This table collects 12 crystals that contain arsenic together with their Young's modulus, Debye temperature and bulk modulus. The values come from calculations with PET-OMAD-S, run in UPET 0.3.1.

\begin{tabular}{lrrr}
\hline
crystal & Young's modulus (GPa) & elastic Debye temperature (K) & bulk modulus (GPa) \\
\hline
CsRbCd8As6 (P2/m) & 47.5 & 193.80 & 36.56 \\
Sc3Al3Ga2As8 (Cmm2) & 35.7 & 205.90 & 63.03 \\
BaCd2As2 (P-3m1) & 65.8 & 223.94 & 47.00 \\
In7SbAs5P (R3m) & 63.8 & 229.46 & 52.82 \\
In7BAs8 (Pmm2) & 65.7 & 237.16 & 57.48 \\
In5As2PN2 (R3m) & 68.6 & 248.57 & 71.92 \\
AlGa2In2As5 (R3m) & 77.0 & 274.83 & 59.00 \\
Al2In2SbAsP2 (Pm) & 74.5 & 288.04 & 61.02 \\
Al2Ga2InAs5 (R3m) & 83.4 & 301.94 & 62.21 \\
CaAsP2 (C2/m) & 75.1 & 348.91 & 50.41 \\
AlGa6As5N2 (Cm) & 117.0 & 366.83 & 79.92 \\
Ca4As2O (I4/mmm) & 103.3 & 409.74 & 58.96 \\
\hline
\end{tabular}

As a general tendency, the Young's modulus is higher where the Debye temperature is higher. Here is one case that does not fit: the Debye temperature is 205.90 K for Sc3Al3Ga2As8 and 193.80 K for CsRbCd8As6, while the Young's modulus is 35.7 GPa for Sc3Al3Ga2As8 and 47.5 GPa for CsRbCd8As6, so Sc3Al3Ga2As8 has the lower Young's modulus of the two. The highest Debye temperature belongs to Ca4As2O (409.74 K), and the lowest to CsRbCd8As6 (193.80 K).